For 6 crystals with the fluorite structure, the Fermi velocity and density of states near the Fermi level were calculated with PBE+SOC using FLEUR, and the results are collected below. All calculations used structures relaxed beforehand with PBEsol. The mean atomic mass was obtained from the formula of each crystal, not calculated.

```
crystal,mean atomic mass (u),mean Fermi velocity (×10⁵ m/s),DOS within 0.2 eV of the Fermi level (states/eV per atom)
PtSn2,144.17,8.4,0.34
NiMo2,83.53,3.6,1.27
RuSi2,52.41,5.6,0.73
LaH2,46.98,5.1,0.32
CoSi2,38.37,7.5,0.34
NiSi2,38.29,6.6,0.29
```

The density of states near the Fermi level is usually higher where the mean atomic mass is higher. The trend does not hold for PtSn2 and RuSi2, among others: PtSn2 has the higher mean atomic mass of the two (144.17 u against 52.41 u) but a lower density of states near the Fermi level (0.34 states/eV per atom against 0.73 states/eV per atom). The highest density of states near the Fermi level in the table belongs to NiMo2 (1.27 states/eV per atom), the lowest density of states near the Fermi level to NiSi2 (0.29 states/eV per atom).